Crystals of space group Amm2 that contain nitrogen: density and mean nearest-neighbour distance

Calculations with PBEsol, run in VASP, supplied the density and mean nearest-neighbour distance of the 12 crystals of space group Amm2 that contain nitrogen collected in the table below. The mean atomic mass does not come from the calculations at all but simply from the composition in the formula.

```
crystal      density (g/cm³)  mean nearest-neighbour distance (Å)  mean atomic mass (u)
ScB3N4                   3.4                                1.589                  16.7
Al2B2PN3                 3.1                                1.770                  18.6
Ga2B2PN3                 4.8                                1.758                  29.3
GaB2SbN4                 5.7                                1.696                  33.6
SnPN3                    4.6                                1.724                  38.3
In2B2PN3                 5.5                                1.778                  40.5
Al3Ga3As2N4              4.6                                2.018                  41.3
Y2AlIn3N6                6.9                                2.183                  52.8
HfNb3CN3                 9.8                                2.186                  63.9
TiTaN2                  10.5                                2.168                  64.2
Nb2WCN2                 10.7                                2.192                  68.3
Ta5Mo3N8                13.2                                2.176                  81.5
```

Of all the crystals listed, Ta5Mo3N8 has the highest density, namely 13.2 g/cm³, and Al2B2PN3 the lowest, namely 3.1 g/cm³. Broadly speaking, a higher mean atomic mass goes hand in hand with a higher density in this table. Not every crystal follows suit. Although Al3Ga3As2N4 exceeds GaB2SbN4 in mean atomic mass, with 41.3 u against 33.6 u, its density of 4.6 g/cm³ is lower than that of GaB2SbN4, which is 5.7 g/cm³. At first sight it seems odd that Al3Ga3As2N4 is the less dense of the two, since its atoms are heavier than those of GaB2SbN4. The explanation lies in space: each atom of Al3Ga3As2N4 takes up 14.8 Å³ on average, against 9.8 Å³ for GaB2SbN4, and that more than offsets the extra mass. Among the 5 entries that contain boron, the mean density is 4.5 g/cm³, while for the others it is 8.6 g/cm³.